## Computed band gaps for crystals that contain aluminium

For 11 crystals that contain aluminium, the band gaps were computed with mBJ using VASP, and the results are given in the table. The geometries come from an earlier relaxation with PBE. The mean atomic mass is not a calculated result but follows directly from the chemical formula.

| crystal | mean atomic mass (u) | band gap (eV) |
|---|---|---|
| AlIn2AsN4 (I-42m) | 48.45 | 0.27 |
| AlIn3N4 (Pm) | 53.43 | 1.30 |
| Al4GaSbP4 (Cm) | 42.33 | 1.31 |
| AlGa3In4N8 (Pm) | 50.47 | 1.41 |
| Sc2AlGaN4 (R3m) | 30.33 | 1.69 |
| Sc2AlInN4 (Pmmm) | 35.97 | 1.85 |
| Al3GaP4 (P-43m) | 34.32 | 2.47 |
| AlP (wurtzite) | 28.98 | 2.71 |
| ScAlGaInN4 (Pm) | 39.06 | 2.92 |
| Al5GaN6 (R32) | 24.06 | 3.96 |
| AlInO3 (P6_3/mmc) | 37.96 | 4.06 |

As a rule, though with some exceptions, the mean atomic mass is lower for crystals whose band gap is larger. Against this tendency, the mean atomic mass of ScAlGaInN4 is higher than that of Sc2AlGaN4, 39.06 u as opposed to 30.33 u, even though ScAlGaInN4 has the larger band gap of the two (2.92 eV as opposed to 1.69 eV). Values of the band gap extend from 4.06 eV in the case of AlInO3 to 0.27 eV in the case of AlIn2AsN4.